## Calculated mean nearest-neighbour distance and density for crystals that contain cobalt

Below are the mean nearest-neighbour distance and density of 9 crystals that contain cobalt, each calculated with SCAN using GPAW.

```
crystal     structure  mean nearest-neighbour distance (Å)  density (g/cm³)
NaCoO2           R-3m                               2.0300             5.07
Al2CoRu        I4/mmm                               2.5060             7.26
FeCo        CsCl type                               2.4571             8.34
AlCo        CsCl type                               2.4411             6.37
TiCoBi   half-Heusler                               2.5747             9.98
TiCoP    half-Heusler                               2.3437             5.77
TiCoSb   half-Heusler                               2.5191             7.71
CoSiGe         P4/nmm                               2.3419             6.56
TiCoAs   half-Heusler                               2.4020             7.07
```

Where the density is higher, the mean nearest-neighbour distance is usually larger too. I note an exception in FeCo and Al2CoRu. The density is 8.34 g/cm³ for FeCo and 7.26 g/cm³ for Al2CoRu, and the mean nearest-neighbour distance is 2.4571 Å and 2.5060 Å, so the mean nearest-neighbour distance of FeCo is smaller. The series TiCoP 2.3437 Å, TiCoAs 2.4020 Å, TiCoSb 2.5191 Å, TiCoBi 2.5747 Å varies a single element down its group. The mean nearest-neighbour distance rises throughout. I find the largest mean nearest-neighbour distance for TiCoBi (2.5747 Å) and the smallest for NaCoO2 (2.0300 Å).